This table holds calculated formation energy, band gap and effective electron mass for 10 crystals that contain titanium, obtained with PBEsol in Quantum ESPRESSO 7.5. These results did not establish that all the crystals can be made, and some of them exist only on paper.

```
crystal       structure  formation energy (eV/atom)  band gap (eV)  electron mass (mₑ)
TiSi2GeO8          P3m1                       -2.54          4.493                 4.2
ZrTiO4           I4_1/a                       -3.34          3.194                 1.9
TiSiO4           I4_1md                       -2.89          1.562                 1.9
Hf3TiO8           Pm-3m                       -3.38          1.591                 1.5
Ti3SiO8            P3m1                       -2.99          3.392                 1.3
KYTi2O6            Amm2                       -3.11          2.164                 1.2
Mg4HfTiS8        P222_1                       -1.43          1.022                 1.1
Ti2GeSnO8           P-1                       -2.38          1.583                 1.1
TiNiSi     half-Heusler                       -0.81          0.782                 0.9
SrTiBi2O6           R32                       -1.91          0.713                 0.8
```

- The effective electron mass ranged from 0.8 mₑ for SrTiBi2O6 to 4.2 mₑ for TiSi2GeO8.
- A larger effective electron mass tended to go with a larger band gap.
- TiSiO4 and KYTi2O6 went against this. TiSiO4 had the larger effective electron mass, 1.9 mₑ against 1.2 mₑ, but its band gap, 1.562 eV, was smaller than the 2.164 eV of KYTi2O6.